**Calculated mean nearest-neighbour distance, density of states near the Fermi level, work function and surface energy of films with (010) faces that contain silicon**

The table lists the mean nearest-neighbour distance, density of states near the Fermi level, work function and surface energy of 6 films with (010) faces that contain silicon, calculated with r2SCAN+rVV10 in the unnamed code.

\begin{tabular}{lrrrrrr}
\hline
crystal & crystal structure & film & mean nearest-neighbour distance (Å) & DOS within 0.2 eV of the Fermi level (states/eV per atom) & work function (eV) & surface energy (J/m²) \\
\hline
TiSi(010) & Cmmm & 12.6 Å & 2.6349 & 0.6 & 3.65 & 1.4 \\
Pt2SiGe(010) & P2\_1/m & 7.3 Å & 2.3922 & 0.4 & 4.88 & 1.7 \\
Th2SiGe(010) & Pmc2\_1 & 17.6 Å & 2.8801 & 0.7 & 3.45 & 1.7 \\
NiPdSiGe(010) & P2\_1/m & 6.9 Å & 2.2921 & 0.4 & 4.72 & 1.8 \\
NiPtSiGe(010) & P2\_1/m & 5.3 Å & 2.2998 & 0.5 & 4.85 & 1.8 \\
NiPtSi2(010) & Pmc2\_1 & 17.4 Å & 2.3116 & 0.4 & 4.77 & 2.5 \\
\hline
\end{tabular}

Pt2SiGe(010) had the largest work function, 4.88 eV, and Th2SiGe(010) the smallest, 3.45 eV. Where the work function was larger, the density of states near the Fermi level was usually lower. One exception was NiPtSiGe(010): its work function was larger than that of NiPdSiGe(010) (4.85 eV against 4.72 eV), yet its density of states near the Fermi level was higher (0.5 states/eV per atom against 0.4 states/eV per atom). Averaged over the 3 crystals that contain platinum, the work function was 4.83 eV, compared with 3.94 eV for the others.